This entry collects the net spin moment per atom and Fermi velocity of 6 crystals of two elements. All values come from LDA (VWN) calculations run in FLEUR. All structures were first relaxed with PBE+D3(BJ), and the properties were then calculated on those geometries.

| crystal | net moment per atom (μB) | mean Fermi velocity (×10⁵ m/s) |
|---|---|---|
| TiN (I4/mmm) | 0.000 | 3.629 |
| VSe2 (CdI2 type) | 0.000 | 3.084 |
| VTe2 (CdI2 type) | 0.000 | 2.878 |
| CoS (P4/nmm) | 0.065 | 2.455 |
| CoI2 (P4/mmm) | 0.752 | 2.282 |
| CrBr2 (CdI2 type) | 1.333 | 1.476 |

On the whole, the Fermi velocity runs against the net spin moment per atom. Where the net spin moment per atom is larger, the Fermi velocity is usually lower.